The table holds 8 crystals of space group C222_1 that contain oxygen with their effective electron mass and band gap, all calculated with PBEsol using VASP.

| crystal | electron mass (mₑ) | band gap (eV) |
|---|---|---|
| SiO2 | 0.6 | 5.6 |
| GeO2 | 0.5 | 3.4 |
| CO2 | 1.8 | 6.9 |
| BaTiO3 | 0.7 | 2.0 |
| SnO2 | 0.5 | 2.2 |
| Na2MgSiO4 | 0.4 | 3.7 |
| Lu3TaO7 | 1.3 | 3.3 |
| SnSiO4 | 0.5 | 3.0 |

In these crystals the band gap and the effective electron mass look unrelated.